Listed are 10 films with (10-10) faces with their surface energy and density of states near the Fermi level, all calculated with PBE as implemented in VASP 6.6.1.

| crystal | crystal structure | film | surface energy (J/m²) | DOS within 0.2 eV of the Fermi level (states/eV per atom) |
|---|---|---|---|---|
| LiC6(10-10) | P6/mmm | 11.2 Å | 3.667 | 0.3 |
| PtSb2(10-10) | P-3m1 | 10.4 Å | 0.626 | 0.5 |
| Nb2SiN3(10-10) | P-3m1 | 9.9 Å | 1.033 | 0.5 |
| TaNb3V2N6(10-10) | P-62m | 13.0 Å | 2.706 | 0.5 |
| MnBi(10-10) | NiAs type | 7.5 Å | 0.622 | 0.5 |
| In3Ni2(10-10) | P-3m1 | 7.7 Å | 1.123 | 0.5 |
| Cu5W(10-10) | P6_322 | 3.9 Å | 1.690 | 0.6 |
| Nb2C(10-10) | CdI2 type | 10.8 Å | 3.034 | 0.7 |
| Al2Co(10-10) | P-3m1 | 4.8 Å | 1.195 | 0.8 |
| NiPd(10-10) | R-3m | 3.9 Å | 1.665 | 1.7 |

Sorting by surface energy does not bring the densities of states near the Fermi level into any clear order. Cu5W(10-10) and NiPd(10-10) nearly match in surface energy, at 1.690 J/m² and 1.665 J/m², while their densities of states near the Fermi level of 0.6 states/eV per atom and 1.7 states/eV per atom are well apart. The densities of states near the Fermi level span 0.3 states/eV per atom (LiC6(10-10)) to 1.7 states/eV per atom (NiPd(10-10)).